### The calculated birefringence and basal-plane lattice thermal conductivity at 300 K of a set of crystals that contain sulfur

Using PBEsol in VASP, we calculated the birefringence and basal-plane lattice thermal conductivity at 300 K of 6 crystals that contain sulfur, and the results are collected in the table below. Unlike the other columns, the mean atomic mass was not calculated but simply read off the chemical formula.

| crystal | structure | birefringence, extraordinary less ordinary index | mean atomic mass (u) | basal-plane lattice thermal conductivity at 300 K (W/(m K)) |
|---|---|---|---|---|
| CsKS | P4/nmm | 0.064 | 68 | 0.7 |
| Mg3Te2S | I-4m2 | 0.025 | 60 | 6.9 |
| LiBePS4 | I-4 | -0.003 | 25 | 6.4 |
| ZnS | P6_3mc | 0.012 | 49 | 35.3 |
| MgCdS2 | I-42d | 0.002 | 50 | 7.7 |
| Mg2SeS | I-42d | 0.002 | 40 | 10.7 |

No crystal in the table has a birefringence above that of CsKS, which comes to 0.064, and none falls below that of LiBePS4, at -0.003. On the whole, crystals with a higher mean atomic mass also have a higher birefringence, though the rule is not strict. One pair that breaks the pattern is MgCdS2 and ZnS. Although MgCdS2 has a higher mean atomic mass (50 u, compared with 49 u for ZnS), its birefringence is lower (0.002, compared with 0.012).